**Calculated density and volume per atom of elemental crystals**

Calculations with r2SCAN in the unnamed code give the density and volume per atom of the 8 elemental crystals collected in the table.

| crystal | structure | density (g/cm³) | volume per atom (Å³) |
|---|---|---|---|
| Te | I4/mmm | 5.8 | 36.66 |
| In | I4_1/amd | 6.9 | 27.47 |
| S | P3_121 | 1.9 | 27.40 |
| Sn | bcc | 7.4 | 26.78 |
| Al | Pm-3m | 2.3 | 19.85 |
| Pt | P6/mmm | 19.6 | 16.50 |
| Pt | bcc | 21.0 | 15.46 |
| Ru | I4/mmm | 11.1 | 15.12 |

Of all the crystals listed, Te has the largest volume per atom (36.66 Å³) and Ru the smallest (15.12 Å³). Crystals with a larger volume per atom mostly have a lower density. Compare Te with S. The volume per atom of Te is 36.66 Å³, that of S 27.40 Å³, and yet the density of Te (5.8 g/cm³) is higher than that of S (1.9 g/cm³). Te outweighs S in density despite having more room per atom, because its mean atomic mass of 127.6 u exceeds that of S, 32.1 u, and density is the ratio of mean atomic mass to volume per atom.